For 12 crystals that contain phosphorus, the volume per atom, minimum direct gap and density were calculated with r2SCAN+D4, using the unnamed code, and are collected in the table below.

```
crystal,volume per atom (Å³),minimum direct gap (eV),density (g/cm³)
Al5As2P3 (R3m),21.3,2.74,2.951
GaAlP2 (R3m),20.2,2.35,3.260
GaAlP2 (P3m1),20.2,2.10,3.258
Li4PH (I4_1/a),14.2,2.02,1.165
AlGa2AsP2 (P3m1),20.9,1.81,4.011
AlGaIn2P4 (Cm),22.7,1.70,4.120
Ga5As2P3 (R3m),21.0,1.64,4.684
AlGa3As2P2 (R3m),21.3,1.63,4.369
GaIn3P4 (Pmm2),24.0,1.24,4.646
AlIn3As2P2 (R3m),25.4,0.98,4.765
GaIn2As2P (Cm),25.3,0.64,5.259
Ga2In3As2P3 (R3m),24.3,0.55,4.962
```

The density ranges from 1.165 g/cm³ for Li4PH to 5.259 g/cm³ for GaIn2As2P. The minimum direct gap mostly runs against the density: crystals with a higher density generally show a smaller minimum direct gap. An exception can be seen in GaAlP2 (R3m) and Li4PH. With a density of 3.260 g/cm³ against 1.165 g/cm³, GaAlP2 (R3m) has the higher density, and still its minimum direct gap is larger: 2.35 eV against 2.02 eV for Li4PH. The 5 crystals that contain indium have a mean density of 4.750 g/cm³. For the others, the mean is 3.385 g/cm³.